Crystals of four elements: minimum direct gaps

Calculated values of minimum direct gaps follow for 9 crystals of four elements. Method: PBEsol. Program: FLEUR MaX-R8.1. The crystal structures were relaxed beforehand with PBE. Unlike the other columns, mean atomic mass is not a calculated value. It is set by the formula.

```
crystal     structure  minimum direct gap (eV)  mean atomic mass (u)
MgPbTeSe         P3m1                      1.8                   110
ZnCdTeSe         Pmm2                      0.4                    96
CuBiSCl2         Cmcm                      0.6                    75
NaHf2BiO6        P4mm                      2.7                    68
TiPbSO2        P4/mmm                      0.3                    64
Cs2LiInCl6      Fm-3m                      2.6                    60
Cs2RbYF6        Fm-3m                      6.1                    55
Zn2BeSeS2        P3m1                      1.7                    47
LiPtClO6         P312                      1.2                    37
```

Knowing the minimum direct gap of a crystal in this table does not help predict its mean atomic mass.